Calculated volume per atom, shear modulus and maximum zone-centre phonon frequency without LO shift of crystals of space group Imm2

This table gives calculated values of the volume per atom, shear modulus and maximum zone-centre phonon frequency without LO shift for 11 crystals of space group Imm2. The calculations used PET-MAD-S 1.6 as implemented in UPET 0.3.1.

```
crystal,volume per atom (Å³),shear modulus (GPa),"max. phonon at Γ, no LO shift (cm⁻¹)"
TaNbAsP,16.7,97.04,356
Ti2NbWO8,11.0,80.82,714
Ga5SbAs2P2,22.8,41.79,354
GePb5C4,21.1,40.25,491
Al5SbAs2P2,23.1,39.33,437
Al4Cu4Se7S,21.1,29.20,401
Al6InSb5As2,28.3,28.75,346
GaIn4Sb3N2,24.2,28.70,569
In5SbAs2P2,28.5,25.55,305
WSnTe2S2,28.1,17.42,401
HfReTe2S2,24.6,15.85,381
```

As a rule, a larger volume per atom goes with a lower shear modulus, though the pattern is not strict. One counterexample is Al6InSb5As2, whose volume per atom of 28.3 Å³ is larger than that of HfReTe2S2 (24.6 Å³), although its shear modulus, 28.75 GPa, is higher than the 15.85 GPa of HfReTe2S2.

Among these crystals, the shear modulus is highest for TaNbAsP and lowest for HfReTe2S2, at 97.04 GPa and 15.85 GPa respectively. No steady trend in shear modulus appears in Al5SbAs2P2 39.33 GPa, Ga5SbAs2P2 41.79 GPa, In5SbAs2P2 25.55 GPa, even though only one element moves down its group. These calculations say nothing about whether each crystal can be made, and some of the crystals exist only on paper.